For 10 crystals that contain hafnium, the table gives the density, volume per atom and band gap calculated with r2SCAN+D3(BJ) in the unnamed code. Mean atomic masses in the table follow from the formulas and are not results of the calculations.

```json
[
  {"crystal": "Hf3Te2Se2S2 (C2)", "mean atomic mass (u)": 112.53, "density (g/cm³)": 6.9, "volume per atom (Å³)": 27.0, "band gap (eV)": 0.543},
  {"crystal": "ZrHf2TeSeS4 (Cm)", "mean atomic mass (u)": 87.00, "density (g/cm³)": 5.8, "volume per atom (Å³)": 25.0, "band gap (eV)": 0.870},
  {"crystal": "Hf3Se5S (Cm)", "mean atomic mass (u)": 106.93, "density (g/cm³)": 7.2, "volume per atom (Å³)": 24.8, "band gap (eV)": 0.870},
  {"crystal": "Hf2SeS3 (P-3m1)", "mean atomic mass (u)": 88.69, "density (g/cm³)": 6.4, "volume per atom (Å³)": 23.1, "band gap (eV)": 1.059},
  {"crystal": "HfSnS4 (P2/m)", "mean atomic mass (u)": 70.91, "density (g/cm³)": 5.1, "volume per atom (Å³)": 22.9, "band gap (eV)": 0.332},
  {"crystal": "HfS2 (Fd-3m)", "mean atomic mass (u)": 80.87, "density (g/cm³)": 5.9, "volume per atom (Å³)": 22.6, "band gap (eV)": 0.871},
  {"crystal": "HfS3 (P2_1/m)", "mean atomic mass (u)": 68.67, "density (g/cm³)": 5.6, "volume per atom (Å³)": 20.4, "band gap (eV)": 1.443},
  {"crystal": "HfVSi4 (Amm2)", "mean atomic mass (u)": 56.96, "density (g/cm³)": 6.6, "volume per atom (Å³)": 14.3, "band gap (eV)": 0.000},
  {"crystal": "HfTiV2Si8 (Cm)", "mean atomic mass (u)": 46.08, "density (g/cm³)": 5.6, "volume per atom (Å³)": 13.7, "band gap (eV)": 0.000},
  {"crystal": "Hf3TiO8 (Pmm2)", "mean atomic mass (u)": 59.28, "density (g/cm³)": 9.2, "volume per atom (Å³)": 10.7, "band gap (eV)": 3.083}
]
```

Where the volume per atom is larger, the mean atomic mass tends to be higher too. Against the tendency, ZrHf2TeSeS4 has a larger volume per atom than Hf3Se5S (25.0 Å³ against 24.8 Å³) and still a mean atomic mass that is lower, 87.00 u against 106.93 u. Volume per atom averages 23.7 Å³ among the 7 crystals that contain sulfur and 12.9 Å³ among the others. With 27.0 Å³, Hf3Te2Se2S2 has the largest volume per atom listed, while Hf3TiO8 has the smallest at 10.7 Å³.